# Density and volume per atom of crystals of space group C2/m that contain oxygen

Calculated density and volume per atom of 11 crystals of space group C2/m that contain oxygen. Method PET-OMat-S, program UPET 0.3.1. The mean atomic mass is not calculated but taken from the formula.

| crystal | mean atomic mass (u) | density (g/cm³) | volume per atom (Å³) |
|---|---|---|---|
| MnRu3O8 | 41 | 6.3 | 10.68 |
| SiSn3O8 | 43 | 6.2 | 11.34 |
| Co2As2O7 | 35 | 4.7 | 12.32 |
| Na2Cu2TeO6 | 36 | 4.6 | 12.91 |
| Zn2CuSnO4 | 47 | 5.9 | 13.33 |
| Ti3Bi4O12 | 62 | 7.6 | 13.42 |
| Sc2Ti2O7 | 27 | 3.3 | 13.45 |
| NaAgO2 | 41 | 4.9 | 13.69 |
| La2V2O9 | 40 | 4.9 | 13.72 |
| Y2Ti2O7 | 35 | 3.9 | 15.05 |
| AgBiO2 | 87 | 7.6 | 18.98 |

The largest volume per atom belongs to AgBiO2 at 18.98 Å³, the smallest volume per atom to MnRu3O8 at 10.68 Å³. Density and volume per atom show no clear relation in this table. Density is the ratio of mean atomic mass to volume per atom. Taking u and Å³, the result times 1.6605 is in g/cm³.